For 7 crystals that contain boron, minimum direct gap and static permittivity were computed at the r2SCAN+D4 level using the unnamed plane-wave code and are summarized in the table.

```
crystal	minimum direct gap (eV)	static relative permittivity
CuBC4N4 (P-43m)	3.61	3.3
Ga2BP3 (Imm2)	1.42	10.9
Al3BAs4 (P-43m)	1.44	10.9
Al3BN4 (P-43m)	3.98	9.6
SiBPN4 (R3)	5.24	6.4
BN (wurtzite)	9.03	6.8
Al3BP4 (P-43m)	1.53	10.0
```

Crystals with a higher static permittivity tend to have a smaller minimum direct gap. For BN and CuBC4N4 the trend does not hold: BN has the higher static permittivity (6.8, 3.3 for CuBC4N4), and its minimum direct gap of 9.03 eV is larger than the 3.61 eV of CuBC4N4. Averaged over the 4 crystals that contain nitrogen, the static permittivity is 6.5. The other crystals average 10.6.